Calculated maximum zone-centre phonon frequency without LO shift, mean nearest-neighbour distance and formation energy of crystals that contain silver

The table below lists the maximum zone-centre phonon frequency without LO shift, mean nearest-neighbour distance and formation energy of 14 crystals that contain silver, calculated with MACE-MPA-0 in MACE 0.3.16.

| crystal | structure | max. phonon at Γ, no LO shift (cm⁻¹) | mean nearest-neighbour distance (Å) | formation energy (eV/atom) |
|---|---|---|---|---|
| In3Ag | P4/mmm | 106.6 | 3.111 | 0.000 |
| Ag2O | antifluorite | 115.0 | 2.494 | 0.034 |
| AgAuSn8 | C222 | 127.0 | 2.906 | -0.023 |
| In3Ag3SnSb | Pmm2 | 134.6 | 2.978 | 0.061 |
| TlAgTe | P-6m2 | 137.6 | 3.062 | -0.226 |
| Ag2PdSn | Pm | 148.6 | 2.852 | -0.183 |
| AgPt | WC type | 160.8 | 2.800 | -0.038 |
| ScAgSe2 | I4_1/amd | 162.1 | 2.740 | -1.051 |
| Ni5AgAu7Sn3 | Amm2 | 196.7 | 2.682 | 0.027 |
| Cu2AgIr | I-4m2 | 200.4 | 2.658 | 0.308 |
| CoAgPtRu | Pmmm | 208.6 | 2.706 | 0.371 |
| AlAg | WC type | 227.6 | 2.800 | -0.050 |
| TaNbAg2O6 | C2 | 687.9 | 2.014 | -2.051 |
| Li2NbAgO4 | P-6m2 | 693.9 | 2.025 | -1.672 |

In most cases, the crystal with the larger mean nearest-neighbour distance has the lower maximum zone-centre phonon frequency without LO shift. Compare AlAg and Ag2O: AlAg has a larger mean nearest-neighbour distance, 2.800 Å against 2.494 Å, and still its maximum zone-centre phonon frequency without LO shift of 227.6 cm⁻¹ is higher than the 115.0 cm⁻¹ of Ag2O. The maximum zone-centre phonon frequency without LO shift ranges from 106.6 cm⁻¹ for In3Ag to 693.9 cm⁻¹ for Li2NbAgO4.